Net spin moment per atom and ionisation energy of single layers

For 7 single layers, the net spin moment per atom and ionisation energy listed here come from calculations with HSE06, carried out in VASP 6.6.1. All values refer to crystal structures that were relaxed beforehand with PBEsol.

```json
[
  {"crystal": "CrAgP2Se6", "net moment per atom (μB)": 0.30, "ionisation energy (eV)": 6.1},
  {"crystal": "Na2ReI4Br2", "net moment per atom (μB)": 0.33, "ionisation energy (eV)": 7.1},
  {"crystal": "Na2ReI6", "net moment per atom (μB)": 0.33, "ionisation energy (eV)": 7.0},
  {"crystal": "VCrCl6", "net moment per atom (μB)": 0.62, "ionisation energy (eV)": 7.8},
  {"crystal": "MnBi2S4", "net moment per atom (μB)": 0.71, "ionisation energy (eV)": 6.2},
  {"crystal": "MnCdCl4", "net moment per atom (μB)": 0.83, "ionisation energy (eV)": 7.8},
  {"crystal": "CoF2", "net moment per atom (μB)": 1.00, "ionisation energy (eV)": 8.4}
]
```

As a rule, crystals with a higher ionisation energy here also have a larger net spin moment per atom, though the pattern is not without exceptions. Not every crystal follows suit. Although Na2ReI4Br2 exceeds MnBi2S4 in ionisation energy, with 7.1 eV against 6.2 eV, its net spin moment per atom of 0.33 μB is smaller than that of MnBi2S4, which is 0.71 μB. The largest net spin moment per atom in the table belongs to CoF2, at 1.00 μB, while CrAgP2Se6 sits at the other end with 0.30 μB.